Each of the 8 crystals with the zinc-blende structure in this table has its band gap, density and volume per atom given, calculated with HSE06 in VASP.

```
crystal  band gap (eV)  density (g/cm³)  volume per atom (Å³)
SnS               0.47            3.680                  34.0
SiC               2.23            3.242                  10.3
GaN               3.02            6.120                  11.4
SrTe              3.53            3.458                  51.7
MgSe              3.63            3.261                  26.3
MgS               4.50            2.063                  22.7
MgO               5.24            2.816                  11.9
RbCl              5.71            2.002                  50.1
```

The band gap ranges from 0.47 eV for SnS up to 5.71 eV for RbCl. Crystals with a higher density mostly have a smaller band gap. SrTe and SiC go against this. SrTe has the higher density, 3.458 g/cm³ to 3.242 g/cm³, while its band gap of 3.53 eV is larger than the 2.23 eV of SiC.